**Log entry: volume per atom and formation energy of crystals that contain tantalum**

This entry collects volume per atom and formation energy of 12 crystals that contain tantalum. We calculated everything with LAK, using VASP. Mean atomic mass comes straight from the formula, not from the calculations.

\begin{tabular}{lrrr}
\hline
crystal & volume per atom (Å³) & formation energy (eV/atom) & mean atomic mass (u) \\
\hline
TaV2N3 (R32) & 9.595 & -1.25 & 54 \\
TaNbIn2O8 (P2) & 12.494 & -2.68 & 53 \\
Ta3NbC4 (Pm-3m) & 11.374 & -0.66 & 85 \\
Ta2Mo2Si7Ge (P4mm) & 14.351 & -0.28 & 69 \\
TaV2MoGe2 (P4mm) & 15.385 & -0.27 & 87 \\
Ba2ScTaO6 (Pmm2) & 14.497 & -3.50 & 60 \\
Ta2SiGe (Pmmm) & 16.586 & -0.05 & 116 \\
Sr2TaBiO6 (R-3) & 15.242 & -2.82 & 66 \\
TaAlO4 (Cmmm) & 10.469 & -3.24 & 45 \\
Ta2NbMo3 (P4/mmm) & 17.456 & -0.16 & 124 \\
Li5TaO5 (C2/m) & 9.874 & -2.59 & 27 \\
ZrTaC2 (P4/mmm) & 12.226 & -0.82 & 74 \\
\hline
\end{tabular}

Mean atomic mass and volume per atom tend to go up together here: where the mean atomic mass is higher, the volume per atom is mostly larger as well. Ta3NbC4 and Ba2ScTaO6 don't fit this. The mean atomic mass of Ta3NbC4 is higher (85 u vs. 60 u), but its volume per atom of 11.374 Å³ is smaller than the 14.497 Å³ of Ba2ScTaO6. If we group the 3 crystals that contain molybdenum on their own, their volume per atom averages 15.731 Å³. The others average 12.484 Å³. The volume per atom runs from 9.595 Å³ for TaV2N3 up to 17.456 Å³ for Ta2NbMo3.